Here are 9 carbon vacancies with their outward shift of the neighbours and maximum shift of a host atom. The values come from PET-OMat-S+D3(BJ) calculations run in UPET 0.3.1.

\begin{tabular}{lrrrr}
\hline
crystal & crystal structure & defect & mean outward shift of neighbours (Å) & max. shift of a host atom (Å) \\
\hline
AgCNO & Cmcm & C vacancy, cell of 31 atoms & -1.52 & 1.55 \\
TiSiC2 & P3m1 & C vacancy (next to 1 Si and 3 Ti), cell of 35 atoms & -0.10 & 0.16 \\
Si4SnC5 & R3m & C vacancy (site 2 of 5), cell of 39 atoms & -0.04 & 0.11 \\
GeSiC2 & P-4m2 & C vacancy, cell of 31 atoms & -0.01 & 0.09 \\
Si5GeSnC5 & Cm & C vacancy (site 3 of 3), cell of 35 atoms & 0.01 & 0.44 \\
Si7SnC8 & Pm & C vacancy (site 6 of 8), cell of 31 atoms & 0.02 & 0.08 \\
SiC & P6\_3mc & C vacancy (site 1 of 3), cell of 47 atoms & 0.06 & 0.07 \\
Ga2CS & Cm & C vacancy, +3.6\% biaxial strain in the (10-10) plane, cell of 31 atoms & 0.11 & 0.40 \\
SiSnC2 & P3m1 & C vacancy (next to 3 Si and 1 Sn), cell of 31 atoms & 0.25 & 0.44 \\
\hline
\end{tabular}

Of all the crystals listed, the C vacancy in AgCNO has the largest maximum shift of a host atom and the C vacancy in SiC the smallest maximum shift of a host atom: 1.55 Å and 0.07 Å, respectively. Comparing the maximum shift of a host atom with the outward shift of the neighbours across the table, there is no clear pattern.